# Computed minimum direct gaps for a set of crystals of space group R3m

Using ABINIT 10.8.3, we computed the minimum direct gaps of 9 crystals of space group R3m at the G0W0@PBE level. The results are listed in the table. The crystal structures used in these calculations had been relaxed beforehand with PBEsol. The mean atomic mass is determined by the composition and is therefore not an outcome of the calculations.

```json
[
  {"crystal": "CsGeI3", "minimum direct gap (eV)": 0.80, "mean atomic mass (u)": 117},
  {"crystal": "RbGeI3", "minimum direct gap (eV)": 0.70, "mean atomic mass (u)": 108},
  {"crystal": "CsGeBr3", "minimum direct gap (eV)": 1.22, "mean atomic mass (u)": 89},
  {"crystal": "CsGeCl3", "minimum direct gap (eV)": 2.51, "mean atomic mass (u)": 62},
  {"crystal": "Si3Sn", "minimum direct gap (eV)": 0.82, "mean atomic mass (u)": 51},
  {"crystal": "SrTiO3", "minimum direct gap (eV)": 3.87, "mean atomic mass (u)": 37},
  {"crystal": "KBrO3", "minimum direct gap (eV)": 6.18, "mean atomic mass (u)": 33},
  {"crystal": "CaTiO3", "minimum direct gap (eV)": 4.72, "mean atomic mass (u)": 27},
  {"crystal": "MgTiO3", "minimum direct gap (eV)": 4.35, "mean atomic mass (u)": 24}
]
```

- The largest minimum direct gap in the table belongs to KBrO3 (6.18 eV) and the smallest minimum direct gap to RbGeI3 (0.70 eV).
- For the majority of entries, a crystal whose minimum direct gap is larger than that of another has a lower mean atomic mass.
- Comparing KBrO3 and MgTiO3 shows a deviation from this behaviour, since KBrO3 combines a larger minimum direct gap (6.18 eV against 4.35 eV) with a mean atomic mass that is higher (33 u against 24 u).
- For the 4 crystals that contain oxygen, we obtain a mean minimum direct gap of 4.78 eV, while the rest average 1.21 eV.
- The steps down the group in the series MgTiO3 4.35 eV, CaTiO3 4.72 eV, SrTiO3 3.87 eV do not produce a uniform change in the minimum direct gap.